Films that contain aluminium compared by ionisation energy and band gap

Calculated values of ionisation energy and band gap for 10 films that contain aluminium follow. All runs used HSE06 in the unnamed code. Geometries were relaxed with r2SCAN in a preceding step.

```
crystal,crystal structure,film,ionisation energy (eV),band gap (eV)
AlGaIn3Sb5(11-20),R3m,9.0 Å,4.981,1.3
BaAlGeF(101),P4/nmm,3.9 Å,3.579,1.3
AlInP2(11-20),R3m,6.0 Å,5.937,1.3
AlGa4As5(11-20),R3m,8.0 Å,5.467,1.7
AlGa2In2Sb5(11-20),R3m,4.5 Å,5.270,1.7
Al3InBAs5(11-20),R3m,3.9 Å,5.741,2.1
Al3GaP2N2(11-20),P3m1,7.0 Å,5.793,2.3
AlP(10-10),wurtzite,13.4 Å,6.160,2.5
GaAlN2(11-20),R3m,7.8 Å,6.253,3.1
AlN(110),zinc blende,13.9 Å,6.335,4.0
```

Ionisation energy and band gap mostly rise together here. One exception: AlInP2(11-20) has a higher ionisation energy than AlGa4As5(11-20) (5.937 eV against 5.467 eV), while its band gap is smaller (1.3 eV against 1.7 eV). The 3 crystals that contain nitrogen have a mean ionisation energy of 6.127 eV, the others one of 5.305 eV.